For 9 germanium vacancies, the defect formation energy and outward shift of the neighbours were calculated with PET-MAD-S 1.6 in UPET and collected in the table below.

```
crystal    crystal structure                                                                 defect  defect formation energy (eV)  mean outward shift of neighbours (Å)
Si5Ge5Pb2               P3m1                             Ge vacancy (site 3 of 5), cell of 35 atoms                          3.74                                 -0.48
LaTiGe2                 Cmcm                             Ge vacancy (5-fold site), cell of 31 atoms                          3.02                                 -0.02
SiGe2                   C2/m                             Ge vacancy (site 2 of 4), cell of 23 atoms                          3.00                                 -0.28
Si2Ge3Sn                P3m1                            Ge vacancy (next to 4 Si), cell of 23 atoms                          2.93                                 -0.60
Hf2Ge                 I4/mcm                                           Ge vacancy, cell of 23 atoms                          2.89                                 -0.02
SiGe3                   P3m1                             Ge vacancy (site 2 of 6), cell of 31 atoms                          2.59                                 -0.30
Si4Ge3C                P-43m                                           Ge vacancy, cell of 31 atoms                          2.47                                 -0.39
GeSnSe4                  I-4  Ge vacancy, +0.8% biaxial strain in the (001) plane, cell of 29 atoms                          2.11                                 -0.56
Si3Ge2C                I-4m2                                           Ge vacancy, cell of 29 atoms                          1.02                                 -0.35
```

Of the crystals in the table, 6 contain silicon. Their mean outward shift of the neighbours was -0.40 Å, against -0.20 Å for the others. The outward shift of the neighbours and the defect formation energy showed no clear relation in this table.

The defects were neutral, and their energies are for atoms exchanged with the pure elements.